# Volume per atom and density for a set of crystals that contain oxygen

The following 8 crystals that contain oxygen were calculated with PET-MAD-S 1.6+D3(BJ) in UPET, and the table gives their volume per atom and density.

```
crystal,volume per atom (Å³),density (g/cm³)
GeSnO4 (Cmmm),10.6,6.66
HfWO4 (P2_1),10.8,10.96
Zr3HfO8 (Pmm2),11.1,7.20
TaNbAl2O8 (Cm),11.8,5.34
SrHfO3 (I4/mcm),13.5,7.70
KSrCO3F (P-6m2),15.8,3.09
MgSnO2 (Imma),16.4,4.44
Rb2O (antifluorite),25.1,4.12
```

There is a tendency for the density to be lower in crystals whose volume per atom is larger, with some exceptions. A counterexample is SrHfO3 against GeSnO4: its volume per atom is larger (13.5 Å³ against 10.6 Å³), but its density of 7.70 g/cm³ is higher than the 6.66 g/cm³ of GeSnO4.

SrHfO3 is the denser of the two although its volume per atom is larger than that of GeSnO4. The reason is its higher mean atomic mass, 62.82 u against 42.56 u. Since density is mean atomic mass divided by volume per atom, this accounts for the difference. The mean density is 8.62 g/cm³ over the 3 crystals that contain hafnium and 4.73 g/cm³ over all other entries.